# Calculated maximum zone-centre phonon frequency without LO shift and elastic constant C13 for crystals that contain aluminium

This table gives the maximum zone-centre phonon frequency without LO shift and elastic constant C13 of 12 crystals that contain aluminium. The values are results of calculations with SevenNet-0 in SevenNet 0.13.0.

```
crystal,structure,"max. phonon at Γ, no LO shift (cm⁻¹)",C13 (GPa)
NbAl2Ru,I-4m2,294,158.87
CaZrAl2O6,P4/mmm,835,121.26
Al4NiAgRu2,R-3m,284,120.42
ThAlRh,P-62m,284,115.13
Al4Ni5Cu3,P3m1,295,105.70
AlBAsN,P3m1,786,102.90
Sr2NbAlO6,P4/mmm,726,100.08
ScAl2SbO6,R3,721,64.53
Zr4AlPb,P-6m2,220,53.00
LiMgAlF6,P-31c,630,52.32
Al2In2SbAs3,R3m,300,35.81
AlFeBi2O6,R3,601,14.13
```

For these crystals, the elastic constant C13 and the maximum zone-centre phonon frequency without LO shift appear to be unrelated. Compare CaZrAl2O6 and Al4NiAgRu2. Their elastic constant C13 is nearly the same, 121.26 GPa and 120.42 GPa. Their maximum zone-centre phonon frequency without LO shift, however, differs clearly: 835 cm⁻¹ and 284 cm⁻¹.